Calculated net spin moment per atom and density of states near the Fermi level of crystals of four elements

We calculate the net spin moment per atom and density of states near the Fermi level of 15 crystals of four elements. We use PBEsol and run the calculations in Quantum ESPRESSO 7.5. The table below shows the results. The column of mean atomic mass needs no calculation. The formula determines it.

| crystal | net moment per atom (μB) | mean atomic mass (u) | DOS within 0.2 eV of the Fermi level (states/eV per atom) |
|---|---|---|---|
| MnFeNiPt (P4mm) | 1.823 | 91 | 0.75 |
| Mn3Fe3GeSn (P-6m2) | 1.357 | 65 | 0.83 |
| MnFeNi5Pt (Pmm2) | 1.220 | 75 | 0.76 |
| Mn2Ni4AuSi (R-3m) | 0.993 | 71 | 0.70 |
| Mn3In2Re3C2 (P-4m2) | 0.649 | 98 | 0.77 |
| LaYFe2O6 (I-42m) | 0.576 | 44 | 0.58 |
| Sr2MnCoO6 (P4/mmm) | 0.537 | 39 | 0.60 |
| Cs2MnTlCl6 (Fm-3m) | 0.400 | 74 | 0.22 |
| Hf2CrCN2 (I4/mmm) | 0.368 | 75 | 0.33 |
| Ca2FeNiO6 (P4/mmm) | 0.366 | 29 | 0.47 |
| Nb2CrCN2 (Imm2) | 0.297 | 46 | 0.46 |
| Ca2ScRuO6 (C2/m) | 0.294 | 32 | 0.16 |
| Li2VFeS4 (C2/m) | 0.250 | 31 | 0.70 |
| Mn4AlGaB4 (Cmmm) | 0.150 | 36 | 0.56 |
| La2GaRuO6 (P4/mmm) | 0.053 | 54 | 0.33 |

The table shows a trend. The net spin moment per atom is usually larger in crystals whose density of states near the Fermi level is higher. An exception is Li2VFeS4 against Cs2MnTlCl6. Its density of states near the Fermi level is higher (0.70 states/eV per atom against 0.22 states/eV per atom), yet its net spin moment per atom is smaller (0.250 μB against 0.400 μB). The density of states near the Fermi level of Mn3Fe3GeSn is 0.83 states/eV per atom. This is the highest value here. The lowest value belongs to Ca2ScRuO6, at 0.16 states/eV per atom.